I ran 7 crystals with the rock-salt structure that contain phosphorus through UPET at the PET-MAD-S 1.6 level. The table gives their maximum zone-centre phonon frequency without LO shift, formation energy and lattice parameter a.

| crystal | max. phonon at Γ, no LO shift (cm⁻¹) | formation energy (eV/atom) | a (Å) |
|---|---|---|---|
| NbP | 278.8 | -0.648 | 5.075 |
| ScP | 291.1 | -1.708 | 5.325 |
| GaP | 131.8 | -0.027 | 5.111 |
| InP | 159.5 | -0.100 | 5.492 |
| VP | 307.6 | -0.560 | 4.815 |
| LaP | 185.8 | -1.820 | 6.026 |
| SnP | 68.9 | 0.005 | 5.550 |

If you sort by formation energy, the maximum zone-centre phonon frequency without LO shift mostly drops as you go. A higher formation energy tends to mean a lower maximum zone-centre phonon frequency without LO shift. It doesn't hold for every pair. VP has a formation energy of -0.560 eV/atom and LaP one of -1.820 eV/atom. Still, the maximum zone-centre phonon frequency without LO shift of VP (307.6 cm⁻¹) is higher than that of LaP (185.8 cm⁻¹). VP has the highest maximum zone-centre phonon frequency without LO shift, at 307.6 cm⁻¹. SnP has the lowest, at 68.9 cm⁻¹.